Crystals that contain arsenic: volume per atom and density

The table lists volume per atom and density for 20 crystals that contain arsenic, calculated with PBEsol in GPAW.

\begin{tabular}{lrrr}
\hline
crystal & structure & volume per atom (Å³) & density (g/cm³) \\
\hline
NaAsF6 & Fm-3m & 16.66 & 2.640 \\
Be2Si2As3P & Pm & 18.21 & 3.760 \\
RbSrFe4As4 & C2/m & 18.72 & 6.176 \\
GaB2Sb2As & Imm2 & 19.29 & 5.880 \\
BaSrPd4As4 & Cmmm & 20.11 & 7.848 \\
Mg2In3As3 & P4mm & 21.49 & 5.966 \\
ZnGeAs2 & R3m & 22.59 & 5.291 \\
La2AsN & R-3m & 22.79 & 6.679 \\
Ga3AlAs4 & Pc & 23.01 & 4.833 \\
Ca5Ga2As6 & Pbam & 23.41 & 4.307 \\
SrGa2As2 & P2\_1/c & 23.75 & 5.270 \\
Ga5SbAs6 & P31m & 24.53 & 5.189 \\
AlGaInAs3 & Fdd2 & 24.53 & 4.921 \\
AlIn3As4 & Cm & 26.65 & 5.228 \\
Mg4As2S & P3m1 & 26.80 & 2.471 \\
Ga2In2SbAs3 & Amm2 & 26.90 & 5.521 \\
BiAs & C2/m & 27.22 & 8.659 \\
InTlAsBr & Fmmm & 27.79 & 7.082 \\
CdSnAs2 & I-42d & 27.86 & 5.676 \\
K10Au2As3P & P3m1 & 33.02 & 3.271 \\
\hline
\end{tabular}

No clear relation between volume per atom and density is seen in this table. The density follows from two quantities: mean atomic mass and volume per atom. Dividing the first, in u, by the second, in Å³, and multiplying by 1.6605 yields the density in g/cm³. The volume per atom is almost equal for Mg4As2S (26.80 Å³) and Ga2In2SbAs3 (26.90 Å³). The density, however, differs clearly: 2.471 g/cm³ against 5.521 g/cm³.